This table collects calculated band gap and lattice parameter a for 7 crystals of space group Fm-3m that contain bismuth. The method throughout is PBE, and the program is the unnamed code.

| crystal | band gap (eV) | a (Å) |
|---|---|---|
| Rb3Bi | 0.0 | 9.1452 |
| CaLaBi2O6 | 0.0 | 8.8049 |
| KZr2BiO6 | 0.8 | 8.3271 |
| KHf2BiO6 | 0.9 | 8.2841 |
| KSn2BiO6 | 1.2 | 8.1858 |
| KTi2BiO6 | 1.4 | 7.8485 |
| BiF3 | 4.0 | 5.7862 |

The lattice parameter a and the band gap tend to run in opposite directions here. Where the lattice parameter a is larger, the band gap is mostly smaller. Calculations of this kind do not show whether all of these crystals can be made. Some of them exist only on paper.